Maximum zone-centre phonon frequency without LO shift, density, minimum optical phonon frequency and volume per atom in crystals of three elements

The table lists the maximum zone-centre phonon frequency without LO shift, density, minimum optical phonon frequency and volume per atom of 17 crystals of three elements, calculated with SevenNet-0+D3(BJ) in SevenNet 0.13.0.

| crystal | structure | max. phonon at Γ, no LO shift (cm⁻¹) | density (g/cm³) | min. optical phonon at Γ (cm⁻¹) | volume per atom (Å³) |
|---|---|---|---|---|---|
| WTeS | P-3m1 | 352 | 9.378 | 22.25 | 20.275 |
| ZrRuN2 | R-3m | 381 | 8.626 | −167.92 | 10.603 |
| HfGeO4 | I4_1/a | 743 | 8.409 | 124.28 | 10.372 |
| Bi5SbSe6 | P3m1 | 169 | 7.828 | 18.26 | 28.999 |
| LuIn3O6 | R3 | 577 | 7.757 | 113.02 | 13.174 |
| ZrPtSe4 | P2/m | 206 | 7.577 | −28.07 | 21.995 |
| Bi3SbSe6 | R3m | 176 | 7.299 | 18.09 | 27.813 |
| Y2InN3 | Immm | 474 | 6.630 | 104.29 | 13.969 |
| ScNbAs2 | P-6m2 | 239 | 6.430 | 76.12 | 18.574 |
| Ga2SeS | R3m | 306 | 4.536 | 45.30 | 22.926 |
| AlIn4P5 | R3m | 409 | 4.369 | 40.04 | 24.369 |
| Sc4AlN5 | C2/m | 669 | 4.331 | 179.90 | 10.613 |
| Ga3InS4 | P3m1 | 324 | 4.148 | 19.01 | 22.631 |
| Al4SbAs3 | Cm | 328 | 3.915 | 65.39 | 24.092 |
| Li2CuO2 | Immm | 638 | 3.777 | 185.60 | 9.620 |
| Al2CO | P-6m2 | 759 | 3.265 | 278.45 | 10.424 |
| Mg2AsBr | R3m | 315 | 3.015 | −27.98 | 28.008 |

The volume per atom is largest for Bi5SbSe6, at 28.999 Å³, and smallest for Li2CuO2, at 9.620 Å³. A higher maximum zone-centre phonon frequency without LO shift tends to accompany a smaller volume per atom, though not in every case. Contrary to this tendency, the volume per atom of AlIn4P5 (24.369 Å³) is larger than that of ScNbAs2 (18.574 Å³), even though the maximum zone-centre phonon frequency without LO shift of AlIn4P5 (409 cm⁻¹) is higher than that of ScNbAs2 (239 cm⁻¹).

Imaginary phonon frequencies are listed in the table as negative numbers. Their presence shows that the structure, as given, is not stable.